The table below lists the bulk modulus, elastic constant C44 and maximum zone-centre phonon frequency without LO shift of 10 crystals of four elements, calculated with PET-OMat-S in UPET.

| crystal | structure | bulk modulus (GPa) | C44 (GPa) | max. phonon at Γ, no LO shift (cm⁻¹) |
|---|---|---|---|---|
| CdNiTeSe | R3m | 51 | 8 | 209.36 |
| InCoAgPd | P3m1 | 102 | 44 | 215.85 |
| Fe5Co6NiPt2 | P4mm | 183 | 121 | 278.64 |
| ZrMn6Al3As3 | P-6m2 | 137 | 82 | 414.03 |
| Mg6SbPN2 | P4/mmm | 83 | 66 | 541.28 |
| YScInN3 | P3m1 | 162 | 76 | 574.16 |
| TaVCN | P-6 | 278 | 138 | 786.90 |
| Nd2AlFeO6 | Fm-3m | 202 | 120 | 830.35 |
| Li2HfMoO6 | R3 | 113 | 76 | 830.44 |
| K2FeAuH6 | P4/mmm | 36 | 20 | 1598.21 |

No clear relation between the maximum zone-centre phonon frequency without LO shift and the elastic constant C44 is apparent in these data. For the 3 crystals that contain iron, the mean maximum zone-centre phonon frequency without LO shift amounts to 902.40 cm⁻¹. The remaining crystals average 510.29 cm⁻¹.